The table holds calculated density of states near the Fermi level and mean nearest-neighbour distance. It covers 7 crystals that contain arsenic. The calculations used r2SCAN in VASP. The mean atomic mass is taken directly from the formula.

```
crystal,DOS within 0.2 eV of the Fermi level (states/eV per atom),mean nearest-neighbour distance (Å),mean atomic mass (u)
Ga2In2BiAs3 (P3m1),0.10,2.5905,100
ScB4As5 (R3m),0.35,2.1319,46
MnPtAs (P4_2/mmc),0.35,2.6169,108
GaBAs2 (R-3m),0.37,2.4141,58
Ta2Nb3As5 (C2/m),0.55,2.5966,102
Ta2Nb3As5 (R-3m),0.75,2.5917,102
La2As (I4/mmm),1.19,3.1707,118
```

La2As has the largest mean nearest-neighbour distance in the table, 3.1707 Å. ScB4As5 has the smallest mean nearest-neighbour distance, 2.1319 Å. The mean nearest-neighbour distance and the mean atomic mass tend to rise together. A larger mean nearest-neighbour distance usually comes with a higher mean atomic mass.